**Layer spacing, mean nearest-neighbour distance and interlayer binding energy of sheets that contain selenium**

I calculated the layer spacing, mean nearest-neighbour distance and interlayer binding energy of 14 sheets that contain selenium with PET-MAD-S 1.6+D3(BJ). The program used was UPET 0.3.1. The results are collected in the table.

\begin{tabular}{lrrrr}
\hline
crystal & form & layer spacing (Å) & mean nearest-neighbour distance (Å) & binding energy of the two layers (J/m²) \\
\hline
Ga2TeSe & turned 180°, Se over a hollow & 8.20 & 2.50 & 0.285 \\
WSe2 & turned 180°, Se over a hollow & 6.52 & 2.53 & 0.452 \\
GaInSe2 & parallel, Se over Ga & 8.21 & 2.56 & 0.292 \\
In2SeS & turned 180°, Se over a hollow & 8.19 & 2.58 & 0.286 \\
MoTeSe & turned 180°, Se over Te & 7.42 & 2.60 & 0.297 \\
WTeSe & parallel, Te over Se & 7.37 & 2.60 & 0.296 \\
ZrSeS & turned 180°, S over Se & 6.54 & 2.61 & 0.232 \\
SnSeS & parallel, Se over Se & 6.05 & 2.63 & 0.280 \\
InSe & turned 180°, Se over Se & 9.19 & 2.64 & 0.156 \\
SnSe2 & turned 180°, Se over Se & 6.99 & 2.71 & 0.170 \\
Sc2Te2Se & parallel, Te over Se & 10.56 & 2.78 & 0.220 \\
BiSbTeSe2 & turned 180°, Se over Te & 9.96 & 2.89 & 0.335 \\
Sb2TeSe2 & turned 180°, Se over Se & 9.96 & 2.90 & 0.340 \\
BiSbTe2Se & parallel, Te over Se & 10.20 & 3.01 & 0.343 \\
\hline
\end{tabular}

I could not find a clear trend between the interlayer binding energy and the layer spacing in this table. Ga2TeSe has an interlayer binding energy of 0.285 J/m², and SnSeS has 0.280 J/m². These are nearly the same. Their values of layer spacing, 8.20 Å and 6.05 Å, are clearly different. Among these crystals, the interlayer binding energy is highest for WSe2, with 0.452 J/m². It is lowest for InSe, with 0.156 J/m².